This table holds electron affinity and ionisation energy of 9 films with (100) faces. None of it is measured. I calculated everything with WC in GPAW. Before computing the values, I relaxed the structures with r2SCAN.

```
crystal         crystal structure   film  electron affinity (eV)  ionisation energy (eV)
RbO(100)                     Immm  8.3 Å                    0.93                   1.925
Si2GeSnC2(100)              I-4m2  3.5 Å                    3.66                   4.039
CdSn4Se5(100)                I4/m  9.3 Å                    3.74                   4.450
Zn4TeSe2S(100)              I-42m  8.5 Å                    3.96                   4.558
BaH2(100)                    Pnma  6.6 Å                    2.12                   4.673
P3N5(100)                    Imm2  3.9 Å                    4.79                   4.846
MgHg2Te3(100)               I-4m2  6.9 Å                    4.00                   5.070
AlInAsP(100)               Pmn2_1  8.2 Å                    4.03                   5.405
GaTlSe2(100)               I4/mcm  8.0 Å                    4.87                   5.672
```

Where the electron affinity is larger, the ionisation energy is mostly higher as well. Compare CdSn4Se5(100) and BaH2(100). The electron affinity of CdSn4Se5(100) is larger (3.74 eV against 2.12 eV), but its ionisation energy, 4.450 eV, is lower than that of BaH2(100), 4.673 eV. GaTlSe2(100) has the highest ionisation energy in the table, 5.672 eV. RbO(100) has the lowest, 1.925 eV.